# Table of density, mean nearest-neighbour distance and band gap for crystals that contain nitrogen

Calculations with HSEsol+SOC, performed in the unnamed code, provide the density, mean nearest-neighbour distance and band gap of 12 crystals that contain nitrogen, which are shown in the table.

| crystal | structure | density (g/cm³) | mean nearest-neighbour distance (Å) | band gap (eV) |
|---|---|---|---|---|
| HfTiCN | P4mm | 9.76 | 2.1676 | 0.00 |
| TiMoCN | P4mm | 7.33 | 2.0996 | 0.00 |
| TaMoN2 | Pmma | 12.68 | 2.1585 | 0.00 |
| TiVCN | P4mm | 5.80 | 2.0257 | 0.00 |
| TiNbCN | P4mm | 6.86 | 2.1325 | 0.00 |
| ZrTaN2 | Pmma | 11.42 | 2.2195 | 0.00 |
| GaN | rock salt | 7.62 | 2.0897 | 1.99 |
| Ge5SnN8 | Pm | 5.53 | 1.8345 | 3.24 |
| SiGe4SnN8 | Pm | 5.27 | 1.8079 | 3.56 |
| Si2Ge3SnN8 | Pm | 4.96 | 1.7775 | 3.89 |
| Si3Ge2SnN8 | Pm | 4.64 | 1.7628 | 4.21 |
| Si5SnN8 | Pm | 3.96 | 1.7402 | 4.63 |

The mean nearest-neighbour distance ranges from 1.7402 Å for Si5SnN8 to 2.2195 Å for ZrTaN2. Crystals with a larger mean nearest-neighbour distance tend to have a higher density as well, although the relation is not strict. Not every pair follows this rule. With 2.1325 Å against 2.0897 Å, TiNbCN has a larger mean nearest-neighbour distance than GaN, but its density is lower: 6.86 g/cm³ compared with 7.62 g/cm³.